We calculated the transverse speed of sound and band gap of 8 crystals that contain silver with BEEF-vdW. The runs were done in VASP 6.6.1. The table below collects the results.

| crystal | structure | transverse speed of sound (km/s) | band gap (eV) |
|---|---|---|---|
| Mg2AlAgSe4 | I-42m | 2.1 | 1.81 |
| AgHgSCl | Pmma | 0.9 | 1.44 |
| AlAgTe2 | I-42d | 1.7 | 1.11 |
| Al2CuAgTe4 | I-4 | 1.9 | 1.01 |
| InAgS2 | I-42d | 1.7 | 0.49 |
| InTlAg2S4 | I-4 | 1.6 | 0.00 |
| Al4Co2AgRu | I4/mmm | 3.6 | 0.00 |
| TlAgS2 | I-42d | 1.4 | 0.00 |

We find no clear trend between the band gap and the transverse speed of sound. The 4 crystals that contain sulfur have a mean transverse speed of sound of 1.4 km/s. The remaining crystals average 2.3 km/s. The transverse speed of sound reaches its maximum of 3.6 km/s for Al4Co2AgRu. Its minimum, 0.9 km/s, belongs to AgHgSCl.